Mean nearest-neighbour distance, formation energy and density of crystals that contain hafnium

Listed here are 11 crystals that contain hafnium with their mean nearest-neighbour distance, formation energy and density, all calculated at the MACE-MPA-0 level using MACE.

| crystal | structure | mean nearest-neighbour distance (Å) | formation energy (eV/atom) | density (g/cm³) |
|---|---|---|---|---|
| ZrHf2TaO8 | C222 | 2.048 | −3.450 | 7.46 |
| Zr3Hf3C2N2 | R3 | 2.270 | −1.134 | 9.73 |
| HfSiSnC | Pmm2 | 2.166 | 0.294 | 7.81 |
| ZrHf2C3 | P2/m | 2.332 | −0.974 | 10.48 |
| HfTiS4 | P-4m2 | 2.482 | −1.117 | 5.11 |
| HfPbO3 | I4/m | 2.024 | −2.694 | 8.15 |
| Hf2CoPt3Si4 | C222 | 2.440 | −0.783 | 12.22 |
| HfNbSiO6 | Imm2 | 1.985 | −2.597 | 7.47 |
| Hf3TiO8 | Pm-3m | 2.155 | −3.459 | 9.34 |
| HfSn | P2_13 | 2.921 | −0.284 | 10.89 |
| HfMn2 | P6_3/mmc | 2.584 | −0.311 | 11.24 |

The largest mean nearest-neighbour distance belongs to HfSn (2.921 Å), the smallest mean nearest-neighbour distance to HfNbSiO6 (1.985 Å). Crystals with a higher formation energy tend to have a larger mean nearest-neighbour distance as well. One exception is HfSiSnC, whose formation energy of 0.294 eV/atom is higher than the −1.117 eV/atom of HfTiS4, whilst its mean nearest-neighbour distance, 2.166 Å, is smaller than 2.482 Å. These calculations say nothing about whether every crystal here can be made, and some are known only on paper.